Band gaps of crystals of three elements

Using VASP 6.6.1 with optB88-vdW, the band gaps were calculated for 9 crystals of three elements. The table shows the results. Before these calculations, the structures had been relaxed with another method, r2SCAN+D3(BJ). The mean atomic mass follows from the chemical formula alone and did not need any calculation.

| crystal | mean atomic mass (u) | band gap (eV) |
|---|---|---|
| GaCuO2 (I4mm) | 41.32 | 0.00 |
| H3C4S (P2_1/c) | 10.39 | 2.50 |
| PtTeSe (P-3m1) | 133.88 | 0.00 |
| TiSnSe4 (P2/m) | 80.41 | 0.00 |
| Mo2Se3S (Pmn2_1) | 76.81 | 0.80 |
| W4Te3Se5 (Pm) | 126.08 | 0.86 |
| W2Se3S (Cm) | 106.11 | 1.00 |
| HfPtSe4 (P2/m) | 114.91 | 0.17 |
| NbMoS4 (Cm) | 52.85 | 0.00 |

Comparing the band gap with the mean atomic mass does not reveal any clear pattern here. For the 4 crystals that contain sulfur, the band gap averages 1.07 eV. The other crystals average 0.21 eV.